This table gathers calculated values of volume per atom, density and density of states near the Fermi level for 8 crystals that contain tungsten. The calculations used PBE and were run in CP2K.

```
crystal  structure  volume per atom (Å³)  density (g/cm³)  DOS within 0.2 eV of the Fermi level (states/eV per atom)
W2Mo     CdI2 type                15.942           16.097                                                       0.49
WMoN3F3         Cm                15.850            4.961                                                       0.39
ReW2          Fmmm                15.652           19.587                                                       0.75
AlW         P4/mmm                15.440           11.337                                                       0.56
OsWP4           Cm                14.728            9.357                                                       0.17
RuWO5         Amm2                13.086            6.615                                                       0.25
W2N       I4_1/amd                12.104           17.455                                                       0.56
WMo2C3       P-6m2                10.480           10.874                                                       0.19
```

Crystals with a higher density of states near the Fermi level tend to have a higher density as well. Compare WMoN3F3 and OsWP4: the density of states near the Fermi level is higher for WMoN3F3 (0.39 states/eV per atom against 0.17 states/eV per atom), while the density of WMoN3F3 is lower (4.961 g/cm³ against 9.357 g/cm³).